# Calculated change in volume per atom, density of states near the Fermi level and distance to the site's neighbours of lithium-doped crystals

Below are 8 lithium-doped crystals with their change in volume per atom, density of states near the Fermi level and distance to the site's neighbours, all calculated with PBEsol using GPAW 26.7.0.

| crystal | crystal structure | defect | change in volume (%) | DOS within 0.4 eV of the Fermi level (states/eV per atom) | mean distance to neighbours (Å) |
|---|---|---|---|---|---|
| SnC | R-3m | Li-doped, cell of 28 atoms | -0.38 | 0.169 | 2.25 |
| Al3NiCu | P-3m1 | Li-doped, cell of 30 atoms | 0.49 | 0.207 | 2.59 |
| Si2GeC | Pmm2 | Li-doped, cell of 32 atoms | -4.26 | 0.279 | 2.37 |
| Al2Cu | P-3m1 | Li-doped, +2% biaxial strain in the (0001) plane, cell of 27 atoms | 0.74 | 0.310 | 2.74 |
| ZrCuSi2 | P4/nmm | Li-doped, cell of 32 atoms | 0.13 | 0.372 | 2.50 |
| YGa2 | P6/mmm | Li-doped, cell of 24 atoms | -3.47 | 0.427 | 2.45 |
| Ti2Zn3Ge3 | C2/m | Li-doped, cell of 24 atoms | -0.18 | 0.448 | 2.77 |
| TiPd2MoSi4 | P4/mmm | Li-doped, cell of 32 atoms | -0.07 | 0.449 | 2.81 |

As a tendency, the density of states near the Fermi level is higher where the distance to the site's neighbours is larger. The tendency does not hold for Li-doped Al3NiCu against Li-doped YGa2. With a distance to the site's neighbours of 2.59 Å against 2.45 Å, Li-doped Al3NiCu still has a density of states near the Fermi level of 0.207 states/eV per atom, which is lower than the 0.427 states/eV per atom of Li-doped YGa2. The highest density of states near the Fermi level belongs to Li-doped TiPd2MoSi4, at 0.449 states/eV per atom, and the lowest density of states near the Fermi level to Li-doped SnC, at 0.169 states/eV per atom.